**A table of mean nearest-neighbour distance and density for crystals of space group P3m1**

For 21 crystals of space group P3m1, the mean nearest-neighbour distance and density were calculated with MACE-MPA-0, using MACE 0.3.16. The results are gathered in the table below.

| crystal | mean nearest-neighbour distance (Å) | density (g/cm³) |
|---|---|---|
| Ba4AlGa3Si4H4 | 2.1596 | 4.5 |
| AlIn2B5N8 | 1.6553 | 5.1 |
| Si4GeSnC2 | 2.0844 | 3.9 |
| Li4SO3 | 1.8816 | 2.2 |
| AlGa7P8 | 2.3858 | 3.8 |
| Si3Ge5 | 2.4190 | 4.2 |
| ScAl3N4 | 1.9303 | 3.3 |
| Ba2SrTi3O9 | 2.0555 | 5.5 |
| TiRu6Si3Ge3 | 2.4518 | 8.2 |
| MgZnSe2 | 2.5304 | 4.0 |
| SnPb3C4 | 2.2621 | 9.0 |
| Ca3SiSe | 2.9624 | 2.6 |
| Al5Ga5P2C6 | 2.0544 | 4.2 |
| ZnGeO2 | 2.0256 | 4.7 |
| Hf2Si6GeC7 | 1.9574 | 5.5 |
| Ge5Sn | 2.5027 | 5.3 |
| Ti2Co2NiSi4 | 2.3505 | 5.1 |
| GaB2Sb3 | 2.3771 | 5.8 |
| Si4Ge3Sn5 | 2.5296 | 4.7 |
| SiGe4Sn | 2.4719 | 4.9 |
| Ga3Sb2As | 2.5848 | 5.2 |

The density of SnPb3C4, 9.0 g/cm³, is the highest in the table, while that of Li4SO3, 2.2 g/cm³, is the lowest. The density and the mean nearest-neighbour distance seem to vary independently of each other in this table. The 3 crystals that contain titanium have a mean density of 6.3 g/cm³, while the others average 4.6 g/cm³.